## Overview of minimum optical phonon frequencies for crystals that contain gallium

For 11 crystals that contain gallium we calculated the minimum optical phonon frequencies with PET-MAD-S 1.6 in UPET, and the results are in the table below. The mean atomic mass is not a calculated result. It follows directly from the formula.

```
crystal      structure  min. optical phonon at Γ (cm⁻¹)  mean atomic mass (u)
AlGaIn2Sb4          Cm                               32                 101.7
Al3GaIn2Sb6         Cm                               38                  92.6
Ga2InSbAs2        Imm2                               55                  87.6
Al2GaSb3          Imm2                               59                  81.5
Ga4Br7            R-3m                              -32                  76.2
GaGeBiS4         I-4m2                             -191                  68.5
AlGa2SbN2         P3m1                               49                  52.7
K4TaGaCl12        R-3m                              -46                  46.2
AlGa5P2N4         P3m1                               57                  41.1
Al2GaP2N          P3m1                               93                  33.3
Al3GaP2N6         P3m1                             -419                  24.7
```

- The mean atomic mass and the minimum optical phonon frequency show no obvious trend against each other in this set.
- The highest minimum optical phonon frequency in the table belongs to Al2GaP2N (93 cm⁻¹), the lowest minimum optical phonon frequency to Al3GaP2N6 (-419 cm⁻¹).
- If we split the table, the 5 crystals that contain antimony average 47 cm⁻¹ in minimum optical phonon frequency, and the remaining ones -90 cm⁻¹.

If you see a negative frequency in the phonon table, that is an imaginary mode, and it means the structure is not stable in the form given here.